**Work function, mean nearest-neighbour distance and surface energy of films with (100) faces that contain silicon**

The table lists the work function, mean nearest-neighbour distance and surface energy of 16 films with (100) faces that contain silicon. The values were calculated with r2SCAN in the unnamed code.

| crystal | crystal structure | film | work function (eV) | mean nearest-neighbour distance (Å) | surface energy (J/m²) |
|---|---|---|---|---|---|
| Zr3Si(100) | P4_2/n | 10.9 Å | 3.475 | 2.750 | 1.95 |
| Y2AlSi2(100) | Immm | 10.2 Å | 3.568 | 2.673 | 1.49 |
| Hf2TaSi2(100) | P4/mbm | 6.8 Å | 3.927 | 2.585 | 2.79 |
| ZrTiSi2Ge2(100) | C2 | 8.7 Å | 4.043 | 2.567 | 1.47 |
| TiSiGe(100) | C2/c | 8.5 Å | 4.259 | 2.554 | 1.63 |
| WMoSi4(100) | Cmmm | 6.8 Å | 4.233 | 2.539 | 2.36 |
| LaNiSi(100) | I4_1md | 6.3 Å | 3.441 | 2.525 | 1.42 |
| TiTa2Si2(100) | P4/mbm | 6.6 Å | 4.281 | 2.516 | 3.02 |
| YIr2Si2(100) | I4/mmm | 10.0 Å | 4.500 | 2.492 | 2.24 |
| LuRu2Si2(100) | I4/mmm | 8.3 Å | 4.536 | 2.480 | 2.42 |
| ZrTaIr2Si2(100) | Pmn2_1 | 7.8 Å | 4.566 | 2.449 | 2.79 |
| LaNi2SiSn(100) | I4mm | 8.5 Å | 3.886 | 2.414 | 1.25 |
| PtSi(100) | Pnma | 8.4 Å | 5.008 | 2.380 | 1.63 |
| CaCo2Si2(100) | I4/mmm | 9.6 Å | 4.112 | 2.376 | 2.01 |
| CoIrSiGe(100) | P2_1 | 4.7 Å | 4.697 | 2.363 | 1.24 |
| NiRuSi2(100) | Pmn2_1 | 4.5 Å | 4.680 | 2.296 | 2.19 |

The mean nearest-neighbour distance and the work function tend to move in opposite directions. A larger mean nearest-neighbour distance usually goes with a smaller work function. TiSiGe(100) and LaNi2SiSn(100) are an exception. TiSiGe(100) has the larger mean nearest-neighbour distance (2.554 Å against 2.414 Å). Yet its work function is larger, at 4.259 eV against 3.886 eV.